In the table, 7 crystals that contain germanium are given with their formation energy, Poisson's ratio and mean nearest-neighbour distance, which were obtained from HSE06 calculations in VASP 6.6.1.

```
crystal       structure  formation energy (eV/atom)  Poisson's ratio  mean nearest-neighbour distance (Å)
MgGeSbAs     I2_12_12_1                      -0.223           0.2886                                2.552
Nb4Co4SiGe3       P-43m                      -0.481           0.2636                                2.424
Nb4Co4Si3Ge       P-43m                      -0.537           0.2615                                2.408
Zr2SiGeO8         I-4m2                      -3.024           0.3060                                1.755
Hf2SiGeO8         I-4m2                      -3.066           0.3014                                1.750
SiGeSn2O8         I-4m2                      -1.881           0.3241                                1.748
ZrSiGeSnO8        I-4m2                      -2.453           0.3081                                1.755
```

A tendency can be seen for the Poisson's ratio to be lower in crystals whose mean nearest-neighbour distance is larger. MgGeSbAs and Nb4Co4Si3Ge go against this. Although the mean nearest-neighbour distance of MgGeSbAs (2.552 Å) is larger than that of Nb4Co4Si3Ge (2.408 Å), a higher Poisson's ratio is obtained for MgGeSbAs: 0.2886 against 0.2615. Of all crystals in the table, Nb4Co4Si3Ge has the lowest Poisson's ratio (0.2615) and SiGeSn2O8 the highest (0.3241). Averaged over the 4 crystals that contain oxygen, the Poisson's ratio is 0.3099. For the remaining crystals, the average is 0.2712.